# Calculated mean nearest-neighbour distance, formation energy and shear modulus for crystals with the cubic perovskite structure that contain oxygen

For 8 crystals with the cubic perovskite structure that contain oxygen, the table gives the mean nearest-neighbour distance, formation energy and shear modulus as calculated with PBEsol in VASP 6.6.1.

```
crystal	mean nearest-neighbour distance (Å)	formation energy (eV/atom)	shear modulus (GPa)
BaPbO3	2.32	-1.7695	66
KBiO3	2.28	-1.1708	71
SrZrO3	2.24	-3.3617	95
HfSnO3	2.22	-2.5259	87
ScInO3	2.17	-1.8536	40
GeSnO3	2.17	-1.0876	77
SrRuO3	2.12	-1.8809	80
AlInO3	1.99	-1.9548	90
```

At 95 GPa, the shear modulus of SrZrO3 is the highest in the table. At 40 GPa, that of ScInO3 is the lowest. A higher shear modulus tends to go with a lower formation energy. Not all crystals follow this. GeSnO3 has a higher shear modulus than ScInO3 (77 GPa against 40 GPa) but a higher formation energy (−1.0876 eV/atom against −1.8536 eV/atom).